The formation energy and elastic constant C44 of crystals of space group R-3m that contain carbon from calculation

Each row of the table is one of 8 crystals of space group R-3m that contain carbon. The columns give the formation energy and elastic constant C44. All entries were obtained with PET-OMAD-S in UPET 0.3.1.

\begin{tabular}{lrr}
\hline
crystal & formation energy (eV/atom) & C44 (GPa) \\
\hline
Sb4C3 & 1.1702 & 20.78 \\
CdCN2 & 0.0347 & 9.44 \\
Al4SiC2 & 0.0244 & 71.52 \\
TiB12C2 & -0.0672 & 148.25 \\
Ta2Nb3C5 & -0.6565 & 182.54 \\
Hf2AlC & -0.7096 & 76.31 \\
ZrTa4C5 & -0.7716 & 210.01 \\
ZrHf4C5 & -0.9945 & 181.40 \\
\hline
\end{tabular}

In most pairs of crystals, the one with the higher elastic constant C44 has the lower formation energy. Sb4C3 and CdCN2 go against this tendency. Sb4C3 has the higher elastic constant C44, 20.78 GPa against 9.44 GPa. Yet its formation energy is higher, 1.1702 eV/atom against 0.0347 eV/atom. No crystal in the table exceeds the formation energy of Sb4C3, which is 1.1702 eV/atom. None falls below that of ZrHf4C5, which is -0.9945 eV/atom.